### Defect formation energy, gap between filled and empty levels and maximum shift of a host atom of point defects in crystals that contain magnesium

Using VASP 6.6.1 with PBEsol, we calculated the defect formation energy, gap between filled and empty levels and maximum shift of a host atom for 12 point defects in crystals that contain magnesium. The table shows what came out.

| crystal | crystal structure | defect | defect formation energy (eV) | gap between filled and empty levels (eV) | max. shift of a host atom (Å) |
|---|---|---|---|---|---|
| Mg2ZnHg2Te5 | Cm | Mg interstitial, cell of 31 atoms | -0.40 | 0.8 | 2.666 |
| Mg2TiGeO6 | R3 | Ti vacancy, cell of 39 atoms | 15.12 | 0.0 | 0.304 |
| Mg2SnO4 | spinel | Mg vacancy, cell of 27 atoms | 9.38 | 0.0 | 0.198 |
| MgCdTe2 | R3m | Cd-on-Te antisite (next to 1 Cd and 3 Mg), −2% biaxial strain in the (0001) plane, cell of 28 atoms | 3.71 | 0.5 | 0.409 |
| MgZn4O5 | I-4 | O interstitial, cell of 31 atoms | 1.53 | 1.2 | 0.821 |
| Mg3ZnO4 | Pm-3m | Mg-on-Zn antisite, cell of 32 atoms | -2.84 | 2.6 | 0.025 |
| MgZn3O4 | P3m1 | Mg-on-Zn antisite (site 1 of 6), cell of 48 atoms | -2.47 | 1.1 | 0.017 |
| Mg2ZnO3 | Pmmm | Mg-on-Zn antisite, cell of 48 atoms | -2.87 | 2.5 | 0.027 |
| MgZnSi2O6 | R3 | Zn-on-Mg antisite, cell of 40 atoms | 3.01 | 4.4 | 0.024 |
| Mg2SnPb3S6 | P3m1 | Mg vacancy (site 1 of 2), cell of 35 atoms | 3.04 | 0.2 | 0.332 |
| MgZnSeS | P3m1 | Mg vacancy, cell of 35 atoms | 4.62 | 0.0 | 0.342 |
| MgZnCd2O4 | R3m | Cd-on-Zn antisite, cell of 32 atoms | 0.86 | 0.2 | 0.244 |

The gap between filled and empty levels and the defect formation energy mostly move in opposite directions here. The Zn-on-Mg antisite in MgZnSi2O6 and the Mg-on-Zn antisite in MgZn3O4 go against this. Although the Zn-on-Mg antisite in MgZnSi2O6 has the larger gap between filled and empty levels of the two, 4.4 eV against 1.1 eV, its defect formation energy is higher, 3.01 eV against -2.47 eV. Throughout, the defects carry no charge, and the atoms added or removed are exchanged with the pure elements.